### Crystals that contain palladium: Fermi velocity and density of states near the Fermi level

Calculations with r2SCAN in GPAW 26.7.0 gave the Fermi velocity and density of states near the Fermi level of 17 crystals that contain palladium shown in the table. The mean atomic mass listed for each crystal follows directly from its formula.

```
crystal     structure  mean Fermi velocity (×10⁵ m/s)  DOS within 0.2 eV of the Fermi level (states/eV per atom)  mean atomic mass (u)
InPd2Ge          C222                           6.072                                                      0.465                   100
LuPd        CsCl type                           8.526                                                      0.512                   141
PdSe      zinc blende                           6.417                                                      0.880                    93
LiMgCdPd        F-43m                           9.954                                                      0.344                    63
TiPd2Sn       Heusler                           3.712                                                      0.580                    95
LiPd2As       Heusler                           5.940                                                      0.488                    74
InCd2Pd         F-43m                          13.143                                                      0.227                   112
PdBi        CsCl type                          10.752                                                      0.380                   158
PdTeSe           P3m1                           5.980                                                      0.405                   104
InCuPd2       Heusler                           8.601                                                      0.383                    98
PdSb        NiAs type                           8.023                                                      0.438                   114
PdBi        NiAs type                           8.993                                                      0.432                   158
ZrAlPd2       Heusler                           4.491                                                      0.639                    83
LiPd          WC type                           8.044                                                      0.283                    57
InAu2Pd          P3m1                           7.741                                                      0.355                   154
PdRu             R-3m                           4.034                                                      1.340                   104
LiIn2Pd       Heusler                          11.117                                                      0.250                    86
```

A higher density of states near the Fermi level mostly goes with a lower Fermi velocity. One exception: density of states near the Fermi level is 0.512 states/eV per atom for LuPd and 0.405 states/eV per atom for PdTeSe, while Fermi velocity is 8.526 ×10⁵ m/s for LuPd and 5.980 ×10⁵ m/s for PdTeSe, so the Fermi velocity of LuPd is higher despite its higher density of states near the Fermi level. A further exception is PdBi (NiAs type), which has the higher density of states near the Fermi level (0.432 states/eV per atom against 0.355 states/eV per atom for InAu2Pd), yet its Fermi velocity is higher than that of InAu2Pd (8.993 ×10⁵ m/s against 7.741 ×10⁵ m/s).